# Computed surface energy and mean nearest-neighbour distance for films with (110) faces that contain fluorine

For 8 films with (110) faces that contain fluorine, I ran PET-MAD-S 1.6 calculations in UPET and collected the surface energy and mean nearest-neighbour distance in the table below.

| crystal | crystal structure | film | surface energy (J/m²) | mean nearest-neighbour distance (Å) |
|---|---|---|---|---|
| La2SeNF(110) | C2/m | 15.1 Å | 0.93 | 2.4668 |
| CdF2(110) | fluorite | 7.5 Å | 0.70 | 2.2725 |
| SrF2(110) | fluorite | 10.2 Å | 0.67 | 2.4485 |
| CsF(110) | rock salt | 17.1 Å | 0.31 | 2.9086 |
| Cs2ScInF6(110) | Fm-3m | 10.0 Å | 0.22 | 2.2618 |
| CsKSiF6(110) | F-43m | 9.1 Å | 0.17 | 1.9562 |
| RbNaF2(110) | P4/mmm | 13.2 Å | 0.00 | 2.4699 |
| Na2BrF(110) | P4/mmm | 11.2 Å | -0.07 | 2.4976 |

Sorting by mean nearest-neighbour distance does not put the surface energy in any recognizable order. The extremes of the surface energy are La2SeNF(110) at 0.93 J/m² and Na2BrF(110) at -0.07 J/m².